### Volumes per atom of crystals that contain zirconium: calculated values

For 10 crystals that contain zirconium I computed the volumes per atom with PBEsol+D3(BJ) in GPAW 26.7.0. The table gives the results. Unlike the other columns, the mean atomic mass follows directly from the formula.

```
crystal,structure,volume per atom (Å³),mean atomic mass (u)
ZrB2,P6/mmm,9.8,38
ZrTiN2,P4/mmm,10.4,42
ZrC,rock salt,12.4,52
ZrC,NiAs type,12.4,52
ZrS2,CdI2 type,20.4,52
ZrN,rock salt,11.4,53
Zr2AlSi,Amm2,17.7,59
ZrS,rock salt,16.6,62
PbZrO3,cubic perovskite,13.9,69
ZrSe2,CdI2 type,22.6,83
```

As a tendency, I see a larger volume per atom in the crystals whose mean atomic mass is higher. Compared with ZrS2, PbZrO3 has a higher mean atomic mass (69 u against 52 u) and still a volume per atom that is smaller (13.9 Å³ against 20.4 Å³).

Of all entries, ZrSe2 shows the largest volume per atom, at 22.6 Å³, while the smallest volume per atom belongs to ZrB2, at 9.8 Å³. With a mean atomic mass of 52 u for ZrS2 and 53 u for ZrN, the two are close, yet the volume per atom differs clearly: 20.4 Å³ against 11.4 Å³.